Here we compare 11 films that contain boron in terms of their surface energy and mean nearest-neighbour distance. The values were computed with PET-OMAD-S, using UPET.

| crystal | crystal structure | film | surface energy (J/m²) | mean nearest-neighbour distance (Å) |
|---|---|---|---|---|
| TaB(001) | rock salt | 11.5 Å | 2.3 | 2.241 |
| GaBSb2(11-20) | R3m | 6.1 Å | 0.5 | 2.229 |
| LaCo2B2(100) | I4/mmm | 7.1 Å | 2.1 | 2.125 |
| TaNbB2(010) | Amm2 | 9.8 Å | 3.9 | 2.093 |
| B2SbAs(11-20) | R3m | 7.1 Å | 1.3 | 2.080 |
| GaBP2(11-20) | P3m1 | 5.2 Å | 0.8 | 2.021 |
| NiB(001) | Cmcm | 8.9 Å | 2.6 | 1.927 |
| OsB2(100) | Pmmn | 7.2 Å | 2.7 | 1.887 |
| MgBC(11-20) | P-6m2 | 7.1 Å | 1.7 | 1.855 |
| AlBN2(11-20) | P3m1 | 7.1 Å | 1.1 | 1.592 |
| AlB3N4(11-20) | P3m1 | 4.1 Å | 1.6 | 1.524 |

Of the crystals in the table, TaNbB2(010) has the highest surface energy, at 3.9 J/m², and GaBSb2(11-20) the lowest, at 0.5 J/m². The mean nearest-neighbour distance does not follow the surface energy in any recognisable way across this set.